### Calculated degree of spin polarisation near the Fermi level and net spin moment per atom for crystals of space group C2/m

The table lists degree of spin polarisation near the Fermi level and net spin moment per atom for 13 crystals of space group C2/m, calculated with PBE in FLEUR. Structures were relaxed beforehand with PBEsol. Unlike the other columns, mean atomic mass follows directly from the formula.

| crystal | degree of spin polarisation (%) | mean atomic mass (u) | net moment per atom (μB) |
|---|---|---|---|
| Co3Se4 | 8.26 | 70.4 | 0.03 |
| VBiTe4 | 41.86 | 128.4 | 0.22 |
| Al2FeB6 | 9.81 | 19.4 | 0.22 |
| Ta2Nb2CrN5 | 2.63 | 67.0 | 0.25 |
| Ga6FeMo | 39.33 | 71.3 | 0.27 |
| FeNiRu2 | 3.92 | 79.2 | 0.53 |
| CoPt2Rh | 15.93 | 138.0 | 0.77 |
| CoPd2Rh | 35.80 | 93.7 | 0.87 |
| CoNi2Rh | 48.13 | 69.8 | 0.95 |
| MnFeCo2Ni4 | 12.68 | 57.9 | 1.32 |
| FeNi | 57.74 | 57.3 | 1.58 |
| Fe4Ni3 | 45.24 | 57.1 | 1.67 |
| FeCo2 | 49.50 | 57.9 | 1.88 |

Of all entries, FeNi reaches the highest degree of spin polarisation near the Fermi level (57.74 %), while Ta2Nb2CrN5 has the lowest (2.63 %). Where the net spin moment per atom is larger, the degree of spin polarisation near the Fermi level is usually higher too. Counterexample: MnFeCo2Ni4, net spin moment per atom 1.32 μB, degree of spin polarisation near the Fermi level 12.68 %, against VBiTe4, net spin moment per atom 0.22 μB, degree of spin polarisation near the Fermi level 41.86 %. The net spin moment per atom is larger for MnFeCo2Ni4, the degree of spin polarisation near the Fermi level lower. The series CoNi2Rh 48.13 %, CoPd2Rh 35.80 %, CoPt2Rh 15.93 % shows the degree of spin polarisation near the Fermi level falling steadily down the group.